# Crystals of space group P-3m1, calculated linear thermal expansion coefficient at 300 K, longitudinal speed of sound and elastic constant C33

Below are linear thermal expansion coefficient at 300 K, longitudinal speed of sound and elastic constant C33 for 9 crystals of space group P-3m1. These are calculated values, obtained with PBEsol in VASP. The atomic mass column is taken from the formula. It was not calculated.

| crystal | linear thermal expansion at 300 K (×10⁻⁶/K) | mean atomic mass (u) | longitudinal speed of sound (km/s) | C33 (GPa) |
|---|---|---|---|---|
| SrIn2H2 | 25 | 64 | 3.74 | 47.3 |
| CuPtSb2 | 12 | 126 | 3.83 | 195.6 |
| Mg3As2 | 17 | 45 | 5.09 | 94.2 |
| Cd3Pd2 | 14 | 110 | 3.77 | 192.3 |
| Hf2TiC3 | 6 | 73 | 6.88 | 480.4 |
| CdPb2Se3 | 18 | 127 | 3.37 | 82.2 |
| Si3C | -2 | 24 | 8.41 | 315.2 |
| GaIn2N3 | 14 | 57 | 6.22 | 387.5 |
| SrZn2N2 | 12 | 49 | 6.13 | 232.7 |

A higher longitudinal speed of sound tends to go with a higher elastic constant C33. This is a tendency, not a strict rule. The tendency does not hold for SrIn2H2 and CdPb2Se3. Here SrIn2H2 has the higher longitudinal speed of sound, 3.74 km/s against 3.37 km/s, but a lower elastic constant C33, 47.3 GPa against 82.2 GPa.